Electron affinity, ionisation energy and band gap across films that contain silicon

The table lists electron affinity, ionisation energy and band gap for 8 films that contain silicon, all computed with PBE in VASP. Relaxation was done separately, with r2SCAN.

```
crystal,crystal structure,film,electron affinity (eV),ionisation energy (eV),band gap (eV)
Y2Si2O7(010),P2_1/c,5.4 Å,2.37,6.09,3.7
Si5Ge(100),Imm2,"5.8 Å, H-capped",3.34,4.80,1.5
SiSn(10-10),wurtzite,"3.7 Å, H-capped",3.41,4.88,1.5
SiGe2(100),C2/m,"17.8 Å, H-capped",3.49,4.30,0.8
SiGe(10-10),P6_3mc,"10.2 Å, H-capped",3.66,4.38,0.7
Si5Sn(010),Imm2,"17.8 Å, H-capped",3.73,4.26,0.5
LaTaSiGeO8(100),I-4m2,6.9 Å,4.03,7.02,3.0
SiO2(0001),P3_221,7.3 Å,4.68,8.40,3.7
```

Crystals with a higher ionisation energy mostly have a larger band gap too. SiGe(10-10) and SiGe2(100) go against this: SiGe(10-10) has the higher ionisation energy (4.38 eV vs 4.30 eV), yet its band gap is smaller (0.7 eV vs 0.8 eV).